## Computed ionisation energy and electron affinity of selected films with (110) faces

For 10 films with (110) faces, the table reports the ionisation energy and electron affinity, computed at the PBE level in GPAW. The crystal structures were relaxed beforehand with PBEsol.

```
crystal	crystal structure	film	ionisation energy (eV)	electron affinity (eV)
C(110)	diamond	5.0 Å, H-capped	3.50	1.2
PbSnS2(110)	P4/mmm	8.7 Å	3.59	3.4
Ga2BiAs(110)	–	9 Å, As at the surface	4.40	4.3
PbTe(110)	rock salt	9.1 Å	4.51	3.6
InAs(110)	zinc blende	6.5 Å	4.88	4.5
CdGeAs2(110)	I-42d	16.8 Å	4.92	4.3
ZnTe(110)	zinc blende	8.6 Å	5.14	3.2
CdTe(110)	zinc blende	9.2 Å	5.25	3.7
TiO2(110)	P4_2/mnm	13.0 Å	7.38	5.3
K2SiF6(110)	Fm-3m	5.7 Å	8.04	1.5
```

The electron affinity does not follow the ionisation energy in any evident way within this set. Within the table, the ionisation energy is highest for K2SiF6(110), at 8.04 eV, and lowest for C(110), at 3.50 eV.